Elastic constant C11, elastic constant C33 and density in crystals of space group P3m1, computed values

This table holds the elastic constant C11, elastic constant C33 and density of 14 crystals of space group P3m1. The numbers come from PET-OMat-S calculations run in UPET 0.3.1.

```
crystal     C11 (GPa)  C33 (GPa)  density (g/cm³)
AgAu3Pd        118.76     179.60           13.567
MgMnTe2         53.77      56.38            4.158
NiWMo          217.54     417.20           12.852
GePbAsN        129.12     101.37            7.704
HfPbSbN        113.69      86.68            8.990
Au7Pd2Sn3      126.75     109.15           14.226
ZrNb4VN6       337.24     353.53            7.589
CdSnPN          73.76     127.63            5.507
GaIn2SbP2       77.52     106.93            4.845
SrGeP2          33.13     101.53            3.179
TiNbC          337.33     314.69            6.147
Al3Ga3Sb5P      87.98     103.59            4.498
Cd3HgTe3S       55.39      63.31            5.849
CaZn3Cd2O6     132.41     167.16            5.208
```

As a rule, a higher elastic constant C11 comes with a higher elastic constant C33. There may be exceptions. Not all crystals follow it. GePbAsN has a higher elastic constant C11 than CdSnPN, 129.12 GPa versus 73.76 GPa. Its elastic constant C33, however, is lower: 101.37 GPa versus 127.63 GPa. The elastic constant C33 spans from 56.38 GPa for MgMnTe2 to 417.20 GPa for NiWMo.